### Computed elastic constant C11, maximum zone-centre phonon frequency without LO shift and entropy at 298 K for a set of crystals that contain magnesium

Using UPET 0.3.1 at the PET-OMAD-S level, we have calculated the elastic constant C11, maximum zone-centre phonon frequency without LO shift and entropy at 298 K of 8 crystals that contain magnesium. The results are collected in the table below.

```json
[
  {"crystal": "CaMgGe2O6 (R-3)", "C11 (GPa)": 283.31, "max. phonon at Γ, no LO shift (cm⁻¹)": 639, "entropy at 298 K (J/(K·mol of atoms))": 16},
  {"crystal": "MgZnO2 (R3m)", "C11 (GPa)": 207.32, "max. phonon at Γ, no LO shift (cm⁻¹)": 535, "entropy at 298 K (J/(K·mol of atoms))": 19},
  {"crystal": "Mg3ZnO4 (Pm-3m)", "C11 (GPa)": 289.01, "max. phonon at Γ, no LO shift (cm⁻¹)": 521, "entropy at 298 K (J/(K·mol of atoms))": 16},
  {"crystal": "MgZnTe2 (P-4m2)", "C11 (GPa)": 66.82, "max. phonon at Γ, no LO shift (cm⁻¹)": 270, "entropy at 298 K (J/(K·mol of atoms))": 40},
  {"crystal": "KMgSb (P4/nmm)", "C11 (GPa)": 50.95, "max. phonon at Γ, no LO shift (cm⁻¹)": 259, "entropy at 298 K (J/(K·mol of atoms))": 40},
  {"crystal": "MgCuPdSn (F-43m)", "C11 (GPa)": 114.56, "max. phonon at Γ, no LO shift (cm⁻¹)": 245, "entropy at 298 K (J/(K·mol of atoms))": 40},
  {"crystal": "Mg3Bi2 (P-3m1)", "C11 (GPa)": 63.46, "max. phonon at Γ, no LO shift (cm⁻¹)": 223, "entropy at 298 K (J/(K·mol of atoms))": 42},
  {"crystal": "BaMg2 (P6_3/mmc)", "C11 (GPa)": 33.77, "max. phonon at Γ, no LO shift (cm⁻¹)": 213, "entropy at 298 K (J/(K·mol of atoms))": 44}
]
```

Averaged over the 3 crystals that contain oxygen, the entropy at 298 K is 17 J/(K·mol of atoms). For the other crystals the mean is 41 J/(K·mol of atoms). On the whole, the data show an inverse tendency, with a lower entropy at 298 K mostly found alongside a higher maximum zone-centre phonon frequency without LO shift. One exception is MgZnO2 relative to Mg3ZnO4. The maximum zone-centre phonon frequency without LO shift is 535 cm⁻¹ for MgZnO2 and 521 cm⁻¹ for Mg3ZnO4, but the entropy at 298 K of MgZnO2, 19 J/(K·mol of atoms), is higher than the 16 J/(K·mol of atoms) of Mg3ZnO4.